## Crystals of space group R3m: formation energy, Fermi velocity, density of states near the Fermi level and mean nearest-neighbour distance

The table below covers 8 crystals of space group R3m. For each one it gives the formation energy, Fermi velocity, density of states near the Fermi level and mean nearest-neighbour distance as I computed them with r2SCAN in VASP 6.6.1.

<table>
<tr><th>crystal</th><th>formation energy (eV/atom)</th><th>mean Fermi velocity (×10⁵ m/s)</th><th>DOS within 0.2 eV of the Fermi level (states/eV per atom)</th><th>mean nearest-neighbour distance (Å)</th></tr>
<tr><td>TiMoCN</td><td>-0.88</td><td>5.47</td><td>0.371</td><td>2.124</td></tr>
<tr><td>TiMoC</td><td>-0.48</td><td>2.63</td><td>0.683</td><td>2.105</td></tr>
<tr><td>TiMoSiC</td><td>-0.44</td><td>3.55</td><td>0.735</td><td>2.245</td></tr>
<tr><td>ZrTiSi</td><td>-0.29</td><td>2.53</td><td>0.443</td><td>2.526</td></tr>
<tr><td>WMoC</td><td>-0.04</td><td>6.08</td><td>0.458</td><td>2.122</td></tr>
<tr><td>FeNi2Pd</td><td>0.04</td><td>3.29</td><td>0.964</td><td>2.509</td></tr>
<tr><td>RuWC</td><td>0.20</td><td>3.53</td><td>0.578</td><td>2.117</td></tr>
<tr><td>GeSnPbC</td><td>0.76</td><td>8.39</td><td>0.411</td><td>2.361</td></tr>
</table>

I can't see any clear relation between the mean nearest-neighbour distance and the formation energy in this table. Of all the entries, ZrTiSi comes out with the largest mean nearest-neighbour distance (2.526 Å), while the smallest mean nearest-neighbour distance belongs to TiMoC (2.105 Å). With a mean nearest-neighbour distance of 2.105 Å for TiMoC and 2.117 Å for RuWC, the two are close, yet the formation energy comes out at -0.48 eV/atom and 0.20 eV/atom.